# Data for crystals that contain phosphorus: density and mean nearest-neighbour distance

The table below lists the density and mean nearest-neighbour distance of 17 crystals that contain phosphorus, as calculated with PET-OMAD-S+D3(BJ) in UPET 0.3.1. The mean atomic mass is included for reference. It is obtained from the formula, not from the calculations.

| crystal | structure | density (g/cm³) | mean nearest-neighbour distance (Å) | mean atomic mass (u) |
|---|---|---|---|---|
| Ca3Ag3SbAsP | P-6 | 6.17 | 2.744 | 74.6 |
| In4Sb3P | Cm | 5.74 | 2.654 | 106.9 |
| NaCdP | P6_3mc | 3.90 | 2.604 | 55.5 |
| AlIn3As2P2 | P1 | 4.92 | 2.447 | 72.9 |
| Ga4As3P | Pm | 5.20 | 2.379 | 66.8 |
| Al3Ga2InAs3P3 | Cm | 4.17 | 2.378 | 54.4 |
| Al3AsP2 | P3m1 | 2.91 | 2.370 | 36.3 |
| Al4Ga2AsP5 | Cm | 3.27 | 2.347 | 39.8 |
| GaAlP2 | R3m | 3.33 | 2.339 | 39.7 |
| AlGa2P3 | P3m1 | 3.65 | 2.336 | 43.2 |
| CdSiP2 | I-42d | 4.13 | 2.305 | 50.6 |
| Ga4As2PN | I-4 | 5.44 | 2.134 | 59.2 |
| AlB3P4 | P-43m | 2.84 | 2.034 | 22.9 |
| MgGePN | P3m1 | 3.63 | 2.004 | 35.5 |
| B4SbP3 | P-43m | 4.25 | 1.997 | 32.2 |
| GaBPN | R3m | 4.55 | 1.755 | 31.4 |
| B6P | R-3m | 2.67 | 1.750 | 13.7 |

A larger mean nearest-neighbour distance tends to go with a higher mean atomic mass in this table. Al3AsP2 and Ga4As2PN run against this tendency. Although Al3AsP2 has the larger mean nearest-neighbour distance (2.370 Å, compared with 2.134 Å for Ga4As2PN), its mean atomic mass of 36.3 u is lower than the 59.2 u of Ga4As2PN.